The table lists density, effective hole mass and formation energy for 11 crystals of space group P2/m, calculated with r2SCAN in the unnamed plane-wave code. Mean atomic mass comes from the formula, not from the calculations.

```
crystal,density (g/cm³),hole mass (mₑ),formation energy (eV/atom),mean atomic mass (u)
ZrTi3O8,4.6,2.103,-3.38,30.2
Li2YSbSe4,4.8,0.300,-1.33,67.6
Si3GeO8,4.8,1.262,-2.59,23.7
ZrHf3O8,8.3,2.033,-3.74,62.9
Sc4AlGa2InN8,5.5,0.332,-1.20,35.8
Sc4Al2GaInN8,5.2,0.325,-1.34,33.1
Sc4Ga3InN8,5.8,0.577,-1.08,38.5
La4N3F3,6.1,1.563,-2.62,65.5
Li2YSbTe4,5.3,0.237,-1.02,91.9
Sc4Al3InN8,4.8,0.355,-1.47,30.5
Li2YSbTe2Se2,5.0,0.273,-1.13,79.7
```

Where the formation energy is higher, the effective hole mass is usually smaller. Compare Sc4Ga3InN8 with Li2YSbSe4: formation energy -1.08 eV/atom and -1.33 eV/atom, effective hole mass 0.577 mₑ and 0.300 mₑ. Here the higher formation energy comes with the larger effective hole mass. 3 entries contain oxygen. Their formation energy averages -3.24 eV/atom, compared with -1.40 eV/atom for the others.